On the density and volume per atom of crystals that contain silicon

revPBE+D4 calculations in the unnamed plane-wave code give the density and volume per atom shown below for 6 crystals that contain silicon. Only the mean atomic mass is not a calculated quantity, as it is set by the formula.

| crystal | mean atomic mass (u) | density (g/cm³) | volume per atom (Å³) |
|---|---|---|---|
| SiC (P6_3mc) | 20.0 | 3.3 | 10.19 |
| SiC (zinc blende) | 20.0 | 3.3 | 10.19 |
| HfSiO4 (I4_1/amd) | 45.1 | 6.9 | 10.88 |
| BaSi2 (CdI2 type) | 64.5 | 4.3 | 24.83 |
| TaSi2 (P6_422) | 79.0 | 9.2 | 14.23 |
| OsSi (CsCl type) | 109.2 | 14.0 | 12.99 |

A higher mean atomic mass mostly goes with a larger volume per atom. This does not hold for OsSi and BaSi2. Although OsSi has the higher mean atomic mass (109.2 u against 64.5 u), its volume per atom of 12.99 Å³ is smaller than the 24.83 Å³ of BaSi2.